# Calculated band gaps for crystals that contain sulfur

For 10 crystals that contain sulfur, we calculated the band gaps with PBEsol, using FLEUR. The results are collected in the table that follows. The crystal structures used here had been relaxed beforehand with a different method, r2SCAN. The mean atomic mass was not computed in the calculations but derived from the formula.

```json
[
  {"crystal": "PtS", "structure": "P4_2/mmc", "mean atomic mass (u)": 114, "band gap (eV)": 0.42},
  {"crystal": "AgBiS2", "structure": "R-3m", "mean atomic mass (u)": 95, "band gap (eV)": 0.40},
  {"crystal": "CdAu2SnS4", "structure": "I-42m", "mean atomic mass (u)": 94, "band gap (eV)": 0.00},
  {"crystal": "Zn4TeSe2S", "structure": "I-42m", "mean atomic mass (u)": 72, "band gap (eV)": 1.22},
  {"crystal": "BaCu2S2", "structure": "I4/mmm", "mean atomic mass (u)": 66, "band gap (eV)": 0.45},
  {"crystal": "GeSb2S4", "structure": "I-4m2", "mean atomic mass (u)": 63, "band gap (eV)": 0.00},
  {"crystal": "ZnAlSbS", "structure": "R3m", "mean atomic mass (u)": 62, "band gap (eV)": 0.00},
  {"crystal": "Cu2S", "structure": "P4_32_12", "mean atomic mass (u)": 53, "band gap (eV)": 0.52},
  {"crystal": "MnS", "structure": "rock salt", "mean atomic mass (u)": 43, "band gap (eV)": 0.00},
  {"crystal": "Mg3ZnS4", "structure": "P4/mmm", "mean atomic mass (u)": 33, "band gap (eV)": 0.98}
]
```

On average, the band gap is 0.73 eV for the 3 crystals that contain zinc and 0.26 eV for the remaining ones. Knowing the band gap of a crystal here tells us little about its mean atomic mass.

Band gaps calculated with PBEsol are usually smaller than measured ones. Whether every crystal listed here can actually be made is a question these calculations do not answer, and some of them have so far existed only in theory.